MACE calculations at the MACE-MPA-0 level were carried out for 9 point defects in crystals that contain oxygen, and the resulting maximum shift of a host atom and defect formation energy are tabulated below.

```
crystal	crystal structure	defect	max. shift of a host atom (Å)	defect formation energy (eV)
SiGeO4	Cmmm	Ge vacancy, −2.25% biaxial strain in the (001) plane, cell of 23 atoms	0.106	10.23
ScInCu2O4	R-3m	Cu-on-Sc antisite, cell of 32 atoms	0.028	7.92
ScGa2InO6	R3	Ga vacancy (site 1 of 2), cell of 39 atoms	0.215	7.60
ZrHf3O8	Amm2	O vacancy (site 4 of 6), cell of 23 atoms	0.127	5.96
Ba3ZnRu2O9	P-3m1	Ru vacancy, cell of 29 atoms	0.231	5.49
MgZnSi2O6	R3	Si-on-Mg antisite, cell of 40 atoms	0.191	4.85
Mg6SO5	P2/m	Mg vacancy (site 2 of 4), cell of 23 atoms	0.247	3.92
GeSnO4	Cmmm	Ge-on-Sn antisite, cell of 24 atoms	0.132	0.25
NaLiNb2O6	R3	Li interstitial, cell of 41 atoms	0.465	-1.16
```

Crystals with a higher defect formation energy tend to have a smaller maximum shift of a host atom. Against this trend, the maximum shift of a host atom of the Ru vacancy in Ba3ZnRu2O9 (0.231 Å) is larger than that of the Ge-on-Sn antisite in GeSnO4 (0.132 Å), even though the defect formation energy of the Ru vacancy in Ba3ZnRu2O9 (5.49 eV) is higher than that of the Ge-on-Sn antisite in GeSnO4 (0.25 eV). The largest maximum shift of a host atom in the table is found for the Li interstitial in NaLiNb2O6 (0.465 Å), the smallest for the Cu-on-Sc antisite in ScInCu2O4 (0.028 Å). Only neutral defects are considered, and the energies are stated for exchange of atoms with the pure elements.